We ran PBE calculations in GPAW for 15 point defects in crystals that contain germanium. The table shows the resulting change in volume per atom, distance to the site's neighbours and substitution energy.

```json
[
  {"crystal": "SiGe6Sn", "crystal structure": "P3m1", "defect": "P-doped, cell of 32 atoms", "change in volume (%)": 0.12, "mean distance to neighbours (Å)": 2.50, "substitution energy (eV)": 0.236},
  {"crystal": "Si3Ge", "crystal structure": "R3m", "defect": "P-doped, +1.5% biaxial strain in the (0001) plane, cell of 28 atoms", "change in volume (%)": -0.55, "mean distance to neighbours (Å)": 2.42, "substitution energy (eV)": 0.318},
  {"crystal": "SiGe4C5", "crystal structure": "Cm", "defect": "Al-doped, cell of 30 atoms", "change in volume (%)": -0.08, "mean distance to neighbours (Å)": 2.01, "substitution energy (eV)": -0.381},
  {"crystal": "SiGe5N8", "crystal structure": "R-3m", "defect": "C-doped, cell of 28 atoms", "change in volume (%)": 0.96, "mean distance to neighbours (Å)": 1.98, "substitution energy (eV)": 2.919},
  {"crystal": "Si7Ge3", "crystal structure": "Imm2", "defect": "Al-doped, cell of 30 atoms", "change in volume (%)": 0.41, "mean distance to neighbours (Å)": 2.44, "substitution energy (eV)": 0.619},
  {"crystal": "ZnGeAsP", "crystal structure": "R3m", "defect": "Al-doped, cell of 28 atoms", "change in volume (%)": 0.56, "mean distance to neighbours (Å)": 2.43, "substitution energy (eV)": -0.569},
  {"crystal": "MgGeN2", "crystal structure": "P3m1", "defect": "Al-doped, cell of 36 atoms", "change in volume (%)": -0.60, "mean distance to neighbours (Å)": 1.82, "substitution energy (eV)": -1.506},
  {"crystal": "Si7Ge5", "crystal structure": "Cm", "defect": "Al-doped, cell of 24 atoms", "change in volume (%)": 0.59, "mean distance to neighbours (Å)": 2.45, "substitution energy (eV)": 0.668},
  {"crystal": "TiPtGe", "crystal structure": "half-Heusler", "defect": "In-doped, cell of 24 atoms", "change in volume (%)": 1.73, "mean distance to neighbours (Å)": 2.68, "substitution energy (eV)": 1.193},
  {"crystal": "Li2CdSiGe2", "crystal structure": "R3m", "defect": "Pb-doped, cell of 24 atoms", "change in volume (%)": 5.52, "mean distance to neighbours (Å)": 3.11, "substitution energy (eV)": 1.826},
  {"crystal": "SiGe", "crystal structure": "P-3m1", "defect": "Sb-doped, cell of 36 atoms", "change in volume (%)": 1.77, "mean distance to neighbours (Å)": 2.64, "substitution energy (eV)": 0.818},
  {"crystal": "SiGe5", "crystal structure": "R3", "defect": "As-doped, cell of 24 atoms", "change in volume (%)": 1.59, "mean distance to neighbours (Å)": 2.55, "substitution energy (eV)": 0.198},
  {"crystal": "Ge", "crystal structure": "P6_3/mmc", "defect": "Si-doped, −2% biaxial strain in the (0001) plane, cell of 36 atoms", "change in volume (%)": -0.19, "mean distance to neighbours (Å)": 2.43, "substitution energy (eV)": 0.069},
  {"crystal": "GeSn", "crystal structure": "P3m1", "defect": "Bi-doped, cell of 24 atoms", "change in volume (%)": 3.15, "mean distance to neighbours (Å)": 2.85, "substitution energy (eV)": 0.249},
  {"crystal": "Nb3Ge", "crystal structure": "Pm-3n", "defect": "Bi-doped, cell of 32 atoms", "change in volume (%)": 1.69, "mean distance to neighbours (Å)": 2.99, "substitution energy (eV)": 1.304}
]
```

Crystals with a larger change in volume per atom tend to have a higher substitution energy as well. Compare Al-doped ZnGeAsP (change in volume per atom 0.56 %, substitution energy -0.569 eV) with P-doped Si3Ge (change in volume per atom -0.55 %, substitution energy 0.318 eV). Al-doped ZnGeAsP has the larger change in volume per atom, yet the lower substitution energy.

Likewise, Bi-doped GeSn does not follow the trend when set against C-doped SiGe5N8. Its change in volume per atom is larger (3.15 % versus 0.96 %). But its substitution energy is lower (0.249 eV versus 2.919 eV). The substitution energy spans from -1.506 eV for Al-doped MgGeN2 to 2.919 eV for C-doped SiGe5N8.

Each defect is neutral. Its energy counts atoms that are exchanged with the pure elements.